For 10 point defects in crystals that contain germanium, the table gives the maximum gap near the Fermi level and outward shift of the neighbours calculated with rVV10 in the unnamed plane-wave code.

| crystal | crystal structure | defect | max. gap near the Fermi level (eV) | mean outward shift of neighbours (Å) |
|---|---|---|---|---|
| Ge4TeSe2S | Pm | Te vacancy, cell of 31 atoms | 0.446 | -0.55 |
| GeBi3SbTe7 | P3m1 | Te vacancy (site 7 of 7), cell of 35 atoms | 0.401 | -0.21 |
| ScGe2SbTe5 | P3m1 | Te vacancy (next to 3 Sb), cell of 35 atoms | 0.288 | -0.16 |
| Ge4Sn4TeSe7 | Pm | Se vacancy (site 7 of 7), cell of 31 atoms | 0.690 | -0.12 |
| GeS2 | Ibam | S vacancy, −2.4% biaxial strain in the (001) plane, cell of 35 atoms | 0.984 | -0.11 |
| GeBi2Sb2Te7 | P3m1 | Sb-on-Te antisite (site 5 of 7), cell of 36 atoms | 0.296 | -0.08 |
| Ge2Sb2Te5 | P-3m1 | Te vacancy (next to 3 Ge and 3 Sb), cell of 35 atoms | 0.290 | -0.04 |
| Ge3SnSe2S2 | Pm | Sn-on-Ge antisite (site 4 of 4), cell of 32 atoms | 0.911 | 0.08 |
| GeSnSe2 | Pmn2_1 | Sn-on-Ge antisite, cell of 32 atoms | 0.680 | 0.10 |
| Ge4TeSeS2 | Pm | Ge vacancy (next to 1 S and 2 Se), cell of 31 atoms | 0.311 | 0.34 |

With 0.984 eV, the S vacancy in GeS2 has the largest maximum gap near the Fermi level listed, while the Te vacancy in ScGe2SbTe5 has the smallest at 0.288 eV. Across the table, knowing the maximum gap near the Fermi level of a crystal says little about its outward shift of the neighbours. Of the crystals in the table, 7 contain tellurium. Their mean maximum gap near the Fermi level is 0.389 eV, while the remaining ones average 0.858 eV.